The table below lists the density and minimum optical phonon frequency of 8 crystals that contain aluminium, calculated with PBEsol in the unnamed code. Mean atomic masses were obtained from the formulas, not from the calculations.

```
crystal     structure  density (g/cm³)  min. optical phonon at Γ (cm⁻¹)  mean atomic mass (u)
GaAlP2         Pmc2_1              3.2                             73.6                    40
ScAlO3             Cm              3.7                             22.8                    24
Al3In           P-6m2              4.3                             34.9                    49
Al2Cu2Te3S         C2              5.1                             60.9                    74
AlGa2AsN4       P-4m2              5.1                           -187.8                    37
Al5Cu3Ru2        C2/m              6.7                             85.6                    53
AlCo2Ag        P4/mmm              8.4                             87.3                    63
Ti2AlPt        P4/mmm              8.5                            129.6                    79
```

The minimum optical phonon frequency ranges from -187.8 cm⁻¹ for AlGa2AsN4 to 129.6 cm⁻¹ for Ti2AlPt. Crystals with a higher mean atomic mass mostly have a higher minimum optical phonon frequency as well. Compared with Al5Cu3Ru2, Al2Cu2Te3S has the higher mean atomic mass (74 u against 53 u), but its minimum optical phonon frequency, 60.9 cm⁻¹, is lower than the 85.6 cm⁻¹ of Al5Cu3Ru2. A negative value in the frequency columns marks an imaginary frequency. Such a value shows that the structure, in this form, is not stable.